## Survey of maximum zone-centre phonon frequency without LO shift, minimum optical phonon frequency and mean nearest-neighbour distance in crystals that contain lead

The table lists the maximum zone-centre phonon frequency without LO shift, minimum optical phonon frequency and mean nearest-neighbour distance of 8 crystals that contain lead, calculated with SevenNet-0 in SevenNet 0.13.0. The column of mean atomic mass derives from composition alone.

| crystal | max. phonon at Γ, no LO shift (cm⁻¹) | mean atomic mass (u) | min. optical phonon at Γ (cm⁻¹) | mean nearest-neighbour distance (Å) |
|---|---|---|---|---|
| Cd2PbTe2Se (Cm) | 157.99 | 128 | 15 | 2.817 |
| Pb2ClF3 (R3m) | 293.78 | 84 | 37 | 2.560 |
| GeSnPb6C6 (R3m) | 629.61 | 108 | 13 | 2.330 |
| Au3Pb2Sb3O8 (R32) | 362.39 | 94 | −227 | 2.220 |
| Sr4SnPbO8 (C2/m) | 650.02 | 57 | −70 | 2.198 |
| HfRuSnPbO6 (F-43m) | 779.92 | 70 | −195 | 2.170 |
| ZrTi2Pb3O9 (P4/mmm) | 727.50 | 64 | −226 | 2.155 |
| BaTi3Pb2O9 (Cmmm) | 715.89 | 56 | −194 | 2.155 |

With almost equal mean nearest-neighbour distances, 2.220 Å for Au3Pb2Sb3O8 and 2.198 Å for Sr4SnPbO8, the two crystals still differ markedly in maximum zone-centre phonon frequency without LO shift: 362.39 cm⁻¹ against 650.02 cm⁻¹. The mean nearest-neighbour distance and the maximum zone-centre phonon frequency without LO shift broadly move in opposite directions across the table. HfRuSnPbO6 and BaTi3Pb2O9 depart from this. HfRuSnPbO6 has the larger mean nearest-neighbour distance (2.170 Å against 2.155 Å), yet its maximum zone-centre phonon frequency without LO shift is higher (779.92 cm⁻¹ against 715.89 cm⁻¹). A negative value in the frequency column marks an imaginary mode. Such a mode means that this form of the structure is not stable. Some of these crystals exist only on paper. Calculations of this kind do not show which of them can be made.